Calculated values of shear modulus and minimum optical phonon frequency for 8 crystals of space group C2/m that contain sulfur are collected in the table. The calculations used PET-OMAD-S in UPET.

\begin{tabular}{lrr}
\hline
crystal & shear modulus (GPa) & min. optical phonon at Γ (cm⁻¹) \\
\hline
CdCuS2 & 17.27 & 70.6 \\
Pb4Te2SeS & 25.31 & 41.2 \\
InCdS2Br & 20.19 & 38.5 \\
Pb2SeS & 23.60 & 36.1 \\
Sn4Te2SeS & 21.86 & 23.6 \\
Zn4TeSe2S & 33.95 & -39.9 \\
AlGaS3 & 41.75 & -48.9 \\
Ge4Te2SeS & 31.92 & -87.8 \\
\hline
\end{tabular}

A tendency is clear: where the minimum optical phonon frequency is higher, the shear modulus is mostly lower. Compare Pb4Te2SeS with Sn4Te2SeS: Pb4Te2SeS has the higher minimum optical phonon frequency, 41.2 cm⁻¹ against 23.6 cm⁻¹, and still its shear modulus (25.31 GPa) is higher than that of Sn4Te2SeS (21.86 GPa). In the series Ge4Te2SeS 31.92 GPa, Sn4Te2SeS 21.86 GPa, Pb4Te2SeS 25.31 GPa, one element is replaced by the next one down its group each time, and the shear modulus does not change in one direction throughout.

Reading the table: each phonon frequency listed with a minus sign is imaginary. Where one appears, the structure is not stable as given. Not all of these crystals are known to exist outside calculations. Results of this kind do not show which ones can be made.